Using GPAW 26.7.0 at the HSE06@PBE level, we calculated the minimum direct gap, electron affinity and ionisation energy of 14 films that contain zinc. The table summarizes the results. Before the calculations, each crystal structure was relaxed with PBE.

```
crystal             crystal structure                    film  minimum direct gap (eV)  electron affinity (eV)  ionisation energy (eV)
ZnTe(10-10)                  wurtzite                   3.8 Å                      2.9                    3.00                   5.945
Mg2ZnTe2S(11-20)                 P3m1                   4.3 Å                      3.3                    3.00                   6.341
Mg2Zn8Te5S5(11-20)                  –  8 Å, Te at the surface                      3.1                    3.05                   6.173
ZnCdTe2(11-20)                    R3m                   4.5 Å                      2.8                    3.10                   5.920
ZnBeSe2(11-20)                   P3m1                   5.8 Å                      3.7                    3.24                   6.644
Mg3Zn3Se5S(010)                    Cm                   6.2 Å                      3.3                    3.35                   6.614
MgZnSeS(11-20)                   P3m1                  12.1 Å                      3.3                    3.44                   6.732
ZnAs(010)                        Pbca                   7.3 Å                      1.8                    3.66                   5.317
ZnF2(001)                      rutile                   4.8 Å                      6.3                    3.73                   9.876
ZnBeTeS(11-20)                    R3m                   5.9 Å                      2.2                    3.78                   5.991
Mg2ZnO3(010)                     C2/m                   4.5 Å                      2.5                    3.81                   6.299
MgZn3O4(11-20)                   P3m1                   8.2 Å                      3.4                    3.99                   7.340
ZnCd2SeS2(11-20)                 P3m1                   8.3 Å                      2.6                    4.04                   6.611
Zn2CdHgS4(11-20)                 P3m1                   8.0 Å                      2.6                    4.11                   6.666
```

The highest ionisation energy belongs to ZnF2(001) (9.876 eV), the lowest to ZnAs(010) (5.317 eV). Crystals with a larger minimum direct gap tend to have a higher ionisation energy as well. Compared with Zn2CdHgS4(11-20), Mg2ZnTe2S(11-20) has a larger minimum direct gap, 3.3 eV against 2.6 eV, and nevertheless a lower ionisation energy, 6.341 eV against 6.666 eV.